### Volume per atom and maximum zone-centre phonon frequency without LO shift for crystals that contain calcium

The calculations covered 14 crystals that contain calcium. They were done in UPET with PET-OMat-S. The table records the volume per atom and maximum zone-centre phonon frequency without LO shift for each.

| crystal | structure | volume per atom (Å³) | max. phonon at Γ, no LO shift (cm⁻¹) |
|---|---|---|---|
| Ca4Mn2In2O11 | P4/mmm | 12.854 | 847.29 |
| CaZrO3 | cubic perovskite | 14.157 | 580.79 |
| BaCaHf2O6 | P4/mmm | 14.303 | 806.17 |
| CaGa2H2 | P-3m1 | 14.447 | 1296.25 |
| Ca2ZrPbO6 | P4/mmm | 14.666 | 776.33 |
| CaHfN2 | P4/nmm | 15.909 | 731.03 |
| CaLaAl8 | Cmmm | 21.286 | 380.05 |
| Ca6SnBiN2 | Fm-3m | 23.644 | 372.92 |
| Ca2AuGe | Amm2 | 25.148 | 200.33 |
| CaLiBi | P4/nmm | 26.878 | 345.58 |
| CaPb3 | Cu3Au type | 30.648 | 142.26 |
| CaPI | Fmmm | 30.836 | 543.67 |
| CaBi3 | Cu3Au type | 31.228 | 127.29 |
| CaTe | NiAs type | 33.193 | 240.24 |

The maximum zone-centre phonon frequency without LO shift ranged from 127.29 cm⁻¹ for CaBi3 to 1296.25 cm⁻¹ for CaGa2H2. A larger volume per atom generally went with a lower maximum zone-centre phonon frequency without LO shift. This was a tendency, not a strict rule.

An exception appeared with CaPI. Its volume per atom of 30.836 Å³ exceeded the 25.148 Å³ of Ca2AuGe. Its maximum zone-centre phonon frequency without LO shift of 543.67 cm⁻¹ was nonetheless higher than that of Ca2AuGe, which was 200.33 cm⁻¹. Compare BaCaHf2O6 with CaGa2H2. Their volume per atom values were close, 14.303 Å³ and 14.447 Å³. Their maximum zone-centre phonon frequency without LO shift values, 806.17 cm⁻¹ and 1296.25 cm⁻¹, were clearly apart.